# Computed values for crystals that contain tin: formation energy and mean nearest-neighbour distance

For 11 crystals that contain tin, the formation energy and mean nearest-neighbour distance were calculated with SevenNet-l3i5 using SevenNet, and the results are collected in the following table. The mean atomic mass is not a result of the calculations. It follows directly from the chemical formula.

| crystal | formation energy (eV/atom) | mean nearest-neighbour distance (Å) | mean atomic mass (u) |
|---|---|---|---|
| Zn2SiSnO6 (R3) | −1.78 | 1.89 | 37 |
| CdAuSn2 (P-6m2) | −0.07 | 2.88 | 137 |
| Cu2AgSn (R3m) | 0.07 | 2.66 | 88 |
| ZrHfSn2O8 (P-1) | −2.50 | 2.09 | 53 |
| SnCO4 (P4/nbm) | −0.98 | 1.55 | 32 |
| CoSn (R-3m) | 0.22 | 2.66 | 89 |
| NiCuAu2Sn4 (C2/m) | −0.17 | 2.65 | 124 |
| CsKSn2I6 (P4/mmm) | −1.01 | 3.38 | 117 |
| Fe2RuSn (F-43m) | 0.04 | 2.67 | 83 |
| HfSn3O8 (I-42m) | −1.99 | 2.04 | 55 |
| Ba2TiSnO6 (Amm2) | −2.65 | 2.15 | 54 |

In this set, CsKSn2I6 stands at the top in mean nearest-neighbour distance, with 3.38 Å, and SnCO4 at the bottom, with 1.55 Å. In general, the mean atomic mass is higher where the mean nearest-neighbour distance is larger, with some exceptions. A case that does not fit is that of Fe2RuSn and NiCuAu2Sn4. The mean nearest-neighbour distance is 2.67 Å for Fe2RuSn and 2.65 Å for NiCuAu2Sn4, and the mean atomic mass is 83 u and 124 u, so the crystal with the larger mean nearest-neighbour distance here has the lower mean atomic mass.